The table below lists 15 films with (100) faces with their electron affinity and band gap. All values were calculated with r2SCAN+rVV10 in VASP 6.6.1. The crystal structures had been relaxed with PBE before these calculations.

```
crystal,crystal structure,film,electron affinity (eV),band gap (eV)
Sr2MgB2O6(100),C2/m,12.0 Å,0.78,3.90
ZrO2(100),P4_2/nmc,9.1 Å,1.98,3.34
YScN2(100),–,"8 Å, Y at the surface",2.70,0.18
Si3Pb2C5(100),C2,15.0 Å,3.12,1.05
SnPb4SeS4(100),I4mm,8.5 Å,3.39,1.40
Cs2Se3(100),Cmc2_1,16.2 Å,3.51,1.08
Al5As2N3(100),I-4m2,7.1 Å,3.71,0.22
Tl2CdSnTe4(100),I-42m,4.3 Å,4.53,0.87
AlNO4(100),I-4,6.9 Å,4.58,2.69
SiSnSeO3(100),–,"9 Å, Se at the surface",4.77,0.55
Hf2SeO3(100),–,"10 Å, Se at the surface",5.02,0.59
TiO2(100),P4_2/mnm,11.6 Å,5.62,2.42
Sn3S2O4(100),–,"7 Å, S at the surface",5.81,0.61
Ti2SO3(100),–,"9 Å, S at the surface",6.20,0.35
TiSiO4(100),Cmmm,12.6 Å,6.25,1.76
```

TiSiO4(100) has the largest electron affinity of all entries (6.25 eV), while Sr2MgB2O6(100) has the smallest (0.78 eV). There is no clear connection between the band gap and the electron affinity of these crystals.